Exercise: maximum atomic spin moment and gap between filled and empty levels for a set of point defects in crystals that contain oxygen

For this exercise, the maximum atomic spin moment and gap between filled and empty levels of 13 point defects in crystals that contain oxygen were calculated with WC, using GPAW 26.7.0, and collected in the table below. Before these calculations, the crystal structures had been relaxed with PBE.

| crystal | crystal structure | defect | max. spin moment of an atom (μB) | gap between filled and empty levels (eV) |
|---|---|---|---|---|
| Ta3VO10 | Amm2 | O vacancy (site 5 of 6), cell of 27 atoms | 0.91 | 0.000 |
| TiO2 | Pnma | V-doped, cell of 24 atoms | 0.83 | 0.485 |
| SiO2 | P4_12_12 | Si vacancy, cell of 23 atoms | 0.56 | 0.701 |
| ScAlO3 | R32 | 16.7% F | 0.34 | 0.112 |
| LaYO3 | P3m1 | 25% Ti, −1.2% biaxial strain in the (0001) plane | 0.32 | 0.167 |
| LiCoO2 | R-3m | Cl-doped, cell of 28 atoms | 0.29 | 0.000 |
| SnSiO4 | P2_1 | N-doped, cell of 24 atoms | 0.29 | 0.895 |
| MgZnO2 | Cm | 16.7% N | 0.29 | 0.000 |
| Mg3Zn2CdO6 | Pm | Zn vacancy (site 2 of 2), cell of 23 atoms | 0.28 | 0.000 |
| LiO | P6_3/mmc | P-doped, cell of 32 atoms | 0.24 | 0.000 |
| Y2O3 | R-3c | H interstitial, cell of 31 atoms | 0.17 | 1.205 |
| HfSi2SnO8 | I-4m2 | 12.5% B | 0.13 | 0.266 |
| Si2GeO6 | C2 | Al-doped, cell of 36 atoms | 0.12 | 0.020 |

In this table, the maximum atomic spin moment and the gap between filled and empty levels showed no clear relation to each other.